Surface energy and mean nearest-neighbour distance for films that contain titanium

The table lists the surface energy and mean nearest-neighbour distance of 10 films that contain titanium, calculated with MACE-MPA-0 in MACE.

\begin{tabular}{lrrrr}
\hline
crystal & crystal structure & film & surface energy (J/m²) & mean nearest-neighbour distance (Å) \\
\hline
TiSnS4(110) & Imma & 10.2 Å & 0.3 & 2.39 \\
TiVO4(010) & Cmmm & 13.0 Å & 0.3 & 1.89 \\
TiO2(100) & Pbcn & 4.5 Å & 0.9 & 1.80 \\
TiO(10-10) & P-62m & 11.6 Å & 1.1 & 2.00 \\
TiAl2Co(11-20) & R3m & 5.7 Å & 1.4 & 2.40 \\
Ti3Al2Ga(001) & P2/m & 20.8 Å & 1.6 & 2.77 \\
TiAl6W(010) & C2/m & 7.6 Å & 1.8 & 2.63 \\
TiSi(010) & Pnma & 7.2 Å & 1.9 & 2.44 \\
TiFe(110) & CsCl type & 4.1 Å & 2.3 & 2.44 \\
TiW(010) & Cmmm & 4.5 Å & 2.3 & 2.66 \\
\hline
\end{tabular}

In most cases, the surface energy is higher where the mean nearest-neighbour distance is larger. One case against the trend: for Ti3Al2Ga(001) the mean nearest-neighbour distance is 2.77 Å and the surface energy is 1.6 J/m², for TiFe(110) the mean nearest-neighbour distance is 2.44 Å and the surface energy is 2.3 J/m². The larger mean nearest-neighbour distance here comes with the lower surface energy. The largest mean nearest-neighbour distance belongs to Ti3Al2Ga(001), at 2.77 Å. The smallest mean nearest-neighbour distance belongs to TiO2(100), at 1.80 Å.